Calculated values (TASK, GPAW 26.7.0) of the effective hole mass, band gap and effective electron mass for 8 crystals that contain tellurium follow. Structures had been relaxed with HSE06 before these calculations.

```
crystal            hole mass (mₑ)  band gap (eV)  electron mass (mₑ)
ZnTe (wurtzite)               0.3          2.580                0.15
SrMnTeO6 (P312)               2.9          2.386                2.22
GePb3Te4 (R3m)                0.4          1.506                0.26
GePbTe2 (Pm)                  0.5          1.253                0.20
CdCuAgSiTe4 (I-4)             0.3          1.126                0.13
GaCuTe2 (I-42d)               0.2          1.081                0.11
AlCuTe2 (Ama2)                0.4          0.846                0.24
GeTe (R3m)                    1.5          0.793                0.14
```

- Crystals with a larger effective hole mass mostly have a larger effective electron mass as well.
- An exception: GeTe, with effective hole mass 1.5 mₑ, has an effective electron mass of 0.14 mₑ, while GePb3Te4, with effective hole mass 0.4 mₑ, has 0.26 mₑ. So GeTe has the larger effective hole mass, but its effective electron mass is smaller.
- The largest effective electron mass in the table belongs to SrMnTeO6 (2.22 mₑ), the smallest to GaCuTe2 (0.11 mₑ).